This table reports calculated maximum atomic spin moment and gap between filled and empty levels for 8 point defects in crystals that contain tin. The calculations were made with PBE0@PBE in GPAW. The crystal structures were relaxed beforehand with a different method, PBEsol.

```
crystal,crystal structure,defect,max. spin moment of an atom (μB),gap between filled and empty levels (eV)
SiGe2SnO8,C2,"Sb-doped, cell of 24 atoms",0.18,1.99
Ge3Sn3N8,R3,"C-doped, cell of 28 atoms",0.23,2.19
Sn3N4,P6_3/m,6.25% C,0.24,2.04
Ba2ZrSnO6,P4/mmm,"N-doped, cell of 40 atoms",0.25,2.67
SnF2,P4_12_12,12.5% In,0.30,2.03
SnO2,P4_2/mnm,"N-doped, cell of 24 atoms",0.31,3.47
SnSiO4,Cmmm,"N-doped, cell of 24 atoms",0.31,3.96
Si3SnO8,Cmmm,"As-doped, cell of 48 atoms",0.36,2.72
```

- At 3.96 eV, the gap between filled and empty levels of N-doped SnSiO4 is the largest in the set. The smallest gap between filled and empty levels belongs to Sb-doped SiGe2SnO8, with 1.99 eV.
- Crystals with a larger maximum atomic spin moment mostly have a larger gap between filled and empty levels as well.
- Compared with C-doped Ge3Sn3N8, SnF2 with 12.5% In has a larger maximum atomic spin moment, 0.30 μB against 0.23 μB. Its gap between filled and empty levels, however, is smaller: 2.03 eV for SnF2 with 12.5% In and 2.19 eV for C-doped Ge3Sn3N8.
- Averaged over the 5 crystals that contain oxygen, the gap between filled and empty levels is 2.96 eV. For the rest of the table, the mean is 2.09 eV.